### Films that contain antimony compared by minimum direct gap, mean nearest-neighbour distance and ionisation energy

We calculated the minimum direct gap, mean nearest-neighbour distance and ionisation energy for 9 films that contain antimony with PBEsol in VASP 6.6.1, and the results are listed below.

| crystal | crystal structure | film | minimum direct gap (eV) | mean nearest-neighbour distance (Å) | ionisation energy (eV) |
|---|---|---|---|---|---|
| Al4SbAs3(010) | Cm | 8.2 Å | 1.210 | 2.468 | 5.244 |
| Ga2InSbP2(100) | I-4m2 | 4.1 Å | 0.780 | 2.399 | 4.765 |
| GaBSb2(11-20) | R3m | 8.0 Å | 0.658 | 2.352 | 4.671 |
| CaZrNi2Sb2(11-20) | R3m | 4.3 Å | 0.395 | 2.485 | 3.550 |
| BaTiNi2Sb2(11-20) | R3m | 4.3 Å | 0.398 | 2.437 | 3.542 |
| AlSb(11-20) | – | 11 Å, Sb at the surface | 1.279 | 2.651 | 5.006 |
| GaSb(11-20) | wurtzite | 8.6 Å | 1.274 | 2.626 | 4.793 |
| AlGa2SbAs2(11-20) | P3m1 | 4.1 Å | 1.623 | 2.444 | 5.232 |
| Ga3Sb2As(100) | I-4m2 | 4.2 Å | 0.736 | 2.514 | 4.816 |

As a general tendency, the ionisation energy is higher where the minimum direct gap is larger. AlSb(11-20) and Al4SbAs3(010) go against this. With 1.279 eV, AlSb(11-20) has the larger minimum direct gap (for Al4SbAs3(010) it is 1.210 eV), but the ionisation energy of AlSb(11-20), 5.006 eV, is lower than that of Al4SbAs3(010), 5.244 eV.

The minimum direct gap runs from 0.395 eV for CaZrNi2Sb2(11-20) up to 1.623 eV for AlGa2SbAs2(11-20). If you take only the 3 crystals that contain aluminium, their minimum direct gap averages 1.371 eV, compared with 0.707 eV for the rest.